Calculated density, volume per atom, shear modulus and electronic permittivity of crystals of three elements

Calculations with PBEsol in VASP 6.6.1 supplied the density, volume per atom, shear modulus and electronic permittivity of the 9 crystals of three elements shown in the table.

\begin{tabular}{lrrrrr}
\hline
crystal & structure & density (g/cm³) & volume per atom (Å³) & shear modulus (GPa) & electronic relative permittivity \\
\hline
K5Na3S4 & P-43m & 1.8 & 29.5 & 8.04 & 3.35 \\
LuTaO4 & Pc & 9.7 & 12.0 & 69.89 & 4.91 \\
Al2SeS & Pmn2\_1 & 2.8 & 24.2 & 14.66 & 6.59 \\
YAgO2 & P6\_3/mmc & 5.9 & 16.1 & 30.87 & 5.11 \\
TaCoSn & half-Heusler & 11.7 & 17.0 & 92.74 & 21.22 \\
Li2ZrN2 & P-3m1 & 4.4 & 10.0 & 119.65 & 7.72 \\
HfGeO4 & C2/m & 6.9 & 12.7 & 34.14 & 3.96 \\
ZnWO4 & P2/c & 7.9 & 11.0 & 57.03 & 5.46 \\
K4I3Cl & Pm-3m & 2.9 & 40.6 & 6.66 & 2.79 \\
\hline
\end{tabular}

TaCoSn shows the highest electronic permittivity in the table (21.22), while K4I3Cl shows the lowest electronic permittivity (2.79). The shear modulus and the electronic permittivity tend to rise together in this table. Take LuTaO4 and Al2SeS. The shear modulus of LuTaO4 is higher, 69.89 GPa against 14.66 GPa, but its electronic permittivity, 4.91, is lower than that of Al2SeS, 6.59.